The following minimum optical phonon frequency, density and maximum zone-centre phonon frequency without LO shift of 12 crystals that contain lithium come from calculations I ran in UPET 0.3.1 with PET-OMAD-S. The mean atomic mass needs no calculation. I derived it from the formula of each crystal.

```
crystal   structure  min. optical phonon at Γ (cm⁻¹)  mean atomic mass (u)  density (g/cm³)  max. phonon at Γ, no LO shift (cm⁻¹)
LiO        P4_2/mmc                           −852.5                    11            1.800                                 627.2
LiAgSe       P4/mmm                            −73.9                    65            4.668                                 288.7
Na3LiS4       P-6m2                            −41.4                    26            2.066                                 459.1
Li3MgTl4      P-4m2                            −40.7                   108            7.931                                 282.4
LiAlGa     P6_3/mmc                             31.5                    35            3.523                                 363.8
LiZnSb       P6_3mc                             60.4                    65            5.439                                 252.2
LiGaSb     P6_3/mmc                             61.8                    66            5.428                                 329.9
LiBe2Ge2     P4/nmm                             70.2                    34            3.982                                 629.1
LiGaS2        I-42d                            112.6                    35            2.969                                 383.5
Na2LiF3       P-3m1                            126.7                    18            2.763                                 494.8
Li3Au         Fm-3m                            175.9                    54            6.030                                 375.2
Li3Pb         Fm-3m                            187.9                    57            5.233                                 329.9
```

Where the maximum zone-centre phonon frequency without LO shift is higher, the mean atomic mass tends to be lower. The tendency does not hold for LiBe2Ge2 and Na2LiF3. Although LiBe2Ge2 has the higher maximum zone-centre phonon frequency without LO shift, 629.1 cm⁻¹ compared with 494.8 cm⁻¹, its mean atomic mass of 34 u is higher than the 18 u of Na2LiF3.

In the phonon table, I list imaginary frequencies as negative numbers. Any negative entry means the structure is not stable in this form.